I calculated the mean nearest-neighbour distance and density of 7 crystals of space group P4mm with RPBE, running VASP 6.6.1, and set out the values in the table below. The mean atomic mass is derived from the formula of each crystal and not from the calculations.

```
crystal      mean atomic mass (u)  mean nearest-neighbour distance (Å)  density (g/cm³)
Co2Ni2Pt3Ru                115.20                                2.633           14.290
Ti2ZnN2                     37.83                                2.015            4.003
ZrHfPb2O6                   78.01                                2.156            8.547
Ti2CdN2                     47.23                                2.089            4.549
Zr2Nb2CN                    65.71                                2.230            7.074
Nb2W2CN                     96.58                                2.183           12.313
Nb2Si2CN                    44.67                                2.080            6.268
```

Looking down the table, I see that the crystals with a larger mean nearest-neighbour distance mostly show a higher mean atomic mass too. Consider Zr2Nb2CN and ZrHfPb2O6. The mean nearest-neighbour distance is 2.230 Å for Zr2Nb2CN and 2.156 Å for ZrHfPb2O6, so Zr2Nb2CN has the larger mean nearest-neighbour distance. Its mean atomic mass, however, is lower: 65.71 u, as against 78.01 u.